Calculations with MACE-MPA-0 in MACE supplied the Poisson's ratio and longitudinal speed of sound for the 7 crystals of space group P3m1 listed here. No calculation was needed for the mean atomic mass, which is fixed by the composition of each crystal.

| crystal | Poisson's ratio | longitudinal speed of sound (km/s) | mean atomic mass (u) |
|---|---|---|---|
| Si7C5 | 0.2262 | 9.311 | 21.4 |
| Al5GaP3N3 | 0.3058 | 7.751 | 28.3 |
| HfTiMo2CN3 | 0.3416 | 6.960 | 59.0 |
| Si7Ge5 | 0.2526 | 6.352 | 46.6 |
| CoRh | 0.2803 | 6.125 | 80.9 |
| BeCdSeS | 0.3253 | 4.431 | 58.1 |
| Ni6Pt2Si3Ge | 0.4223 | 4.082 | 74.9 |

Crystals with a higher mean atomic mass tend, on the whole, to have a lower longitudinal speed of sound. One departure from the rule concerns HfTiMo2CN3 and Si7Ge5. Although HfTiMo2CN3 has the higher mean atomic mass (59.0 u, compared with 46.6 u), its longitudinal speed of sound of 6.960 km/s is higher than the 6.352 km/s of Si7Ge5. HfTiMo2CN3 and BeCdSeS have nearly the same mean atomic mass, 59.0 u and 58.1 u, but clearly different longitudinal speeds of sound: 6.960 km/s and 4.431 km/s.